Calculated density, density of states near the Fermi level and lattice parameter a for crystals of space group I4/mmm that contain carbon

For 15 crystals of space group I4/mmm that contain carbon, the density, density of states near the Fermi level and lattice parameter a given here were computed with PBE, using GPAW. No calculation lies behind the mean atomic mass, which is determined by the composition given in the formula.

```
crystal   mean atomic mass (u)  density (g/cm³)  DOS within 0.2 eV of the Fermi level (states/eV per atom)   a (Å)
HfTa2C3                  96.07             13.7                                                        0.3  3.2077
LaPt2B2C                 93.78             11.4                                                        0.4  3.9009
Ta2MoC3                  82.31             12.5                                                        0.4  3.1382
Ta2NbC3                  81.81             12.1                                                        0.3  3.1626
Zr2WC3                   67.05              9.3                                                        0.4  3.2428
Zr2TaC3                  66.57              9.0                                                        0.2  3.2686
LaRh2B2C                 63.06              8.0                                                        0.4  3.9015
YAg2B2C                  56.38              6.8                                                        0.3  3.7829
YPd2B2C                  55.90              7.2                                                        0.5  3.7741
LuNi2B2C                 54.33              8.5                                                        0.5  3.4688
Ti2WC3                   52.60              8.5                                                        0.4  3.0755
LaNi2B2C                 48.32              6.8                                                        0.4  3.7869
Ga2BC2                   34.86              5.1                                                        0.1  3.3090
Sc2BC2                   24.95              3.5                                                        0.4  3.3302
Li2YB2C                  22.74              2.9                                                        0.3  3.5649
```

The density ranges from 2.9 g/cm³ for Li2YB2C to 13.7 g/cm³ for HfTa2C3. Sorting the table by mean atomic mass shows the density changing in the same direction in most cases, if not in all. Among the crystals that break the pattern are YAg2B2C and Ti2WC3, where a higher mean atomic mass for YAg2B2C (56.38 u against 52.60 u) goes with a lower density (6.8 g/cm³ against 8.5 g/cm³). The lower density of YAg2B2C comes entirely from the space its atoms occupy. At 13.8 Å³ per atom, compared with 10.2 Å³ for Ti2WC3, the larger volume more than offsets the heavier atoms.